## Calculated Young's modulus, transverse speed of sound and minimum optical phonon frequency of crystals that contain tantalum

The table lists the Young's modulus, transverse speed of sound and minimum optical phonon frequency of 17 crystals that contain tantalum. We calculate all values with PET-MAD-S 1.6 in UPET.

```
crystal,structure,Young's modulus (GPa),transverse speed of sound (km/s),min. optical phonon at Γ (cm⁻¹)
TaSiC2,R3m,274.18,3.7,179.7
TaIrGe,half-Heusler,208.24,2.4,175.8
TaWSiC,P3m1,356.26,3.3,134.7
TaNb2CN2,P3m1,449.45,4.3,120.2
TiTaAl3Ag,Amm2,195.68,3.3,118.8
Ta2WCN2,P3m1,497.38,3.7,117.1
Ta2WMo3,Amm2,223.07,2.5,101.9
Hf2TaC3,P-3m1,396.23,3.5,93.9
TiTaCu6,Pmm2,150.78,2.4,90.2
TaNbRu2,P4/mmm,137.01,2.0,90.0
HfTa2NbC4,R3m,384.26,3.5,86.5
TaVRu2,P4/mmm,169.02,2.2,80.2
ZrTa3C4,Pmmm,369.61,3.5,68.1
TaNbTe8,P422,47.44,1.6,61.6
TaSbO5,Pm,181.15,3.2,59.8
Ta4SiC3,P6_3/mmc,283.78,2.9,44.8
LuTa2AlSe8,Cm,60.39,1.9,40.0
```

A higher transverse speed of sound mostly goes with a higher Young's modulus in this set. One exception is TaSiC2: its transverse speed of sound is higher than that of Hf2TaC3 (3.7 km/s against 3.5 km/s), yet its Young's modulus is lower (274.18 GPa against 396.23 GPa).